## Computed mean nearest-neighbour distance and Fermi velocity, crystals of space group P4/mmm

This page collects mean nearest-neighbour distance and Fermi velocity for 9 crystals of space group P4/mmm. All values come from r2SCAN calculations in GPAW 26.7.0.

| crystal | mean nearest-neighbour distance (Å) | mean Fermi velocity (×10⁵ m/s) |
|---|---|---|
| ZnCdTe2 | 2.96 | 4.9 |
| TeSe3 | 2.89 | 12.7 |
| AlCu | 2.59 | 9.1 |
| Pt2SeS | 2.57 | 11.0 |
| CoRuSi2 | 2.44 | 4.0 |
| TaNbB2 | 2.30 | 5.5 |
| MoSiN2 | 2.13 | 5.9 |
| CaCrO2 | 2.10 | 2.8 |
| ZnAgH2 | 1.91 | 11.6 |

Sorting by Fermi velocity does not bring the mean nearest-neighbour distance values into any clear order.